## Volume per atom, maximum zone-centre phonon frequency without LO shift, formation energy and Young's modulus for a set of crystals that contain gold

Using PET-OMAD-S in UPET, we obtain the volume per atom, maximum zone-centre phonon frequency without LO shift, formation energy and Young's modulus of 7 crystals that contain gold. The table below lists the results.

```
crystal     structure  volume per atom (Å³)  max. phonon at Γ, no LO shift (cm⁻¹)  formation energy (eV/atom)  Young's modulus (GPa)
TlAu3IN          P3m1                26.375                                500.12                       0.421                     18
Ca6AlAu          C2/m                32.072                                239.15                      −0.191                     32
Ca6GaAu          C2/m                31.739                                190.54                      −0.269                     33
Ca6InAu          C2/m                32.694                                191.30                      −0.277                     33
HfCdAu2Sn2        R3m                22.449                                154.27                      −0.284                     66
In2Cu3Au3        Amm2                16.083                                180.69                      −0.058                     66
InAg2Au         P-3m1                18.133                                178.04                       0.017                     83
```

The table shows a general tendency for the maximum zone-centre phonon frequency without LO shift to decrease as the Young's modulus increases, although not in every case. Compared with HfCdAu2Sn2, InAg2Au has a higher Young's modulus, 83 GPa against 66 GPa, but a maximum zone-centre phonon frequency without LO shift that is higher, 178.04 cm⁻¹ against 154.27 cm⁻¹. Averaged over the 3 crystals that contain calcium, the Young's modulus is 33 GPa, compared with 58 GPa for the rest.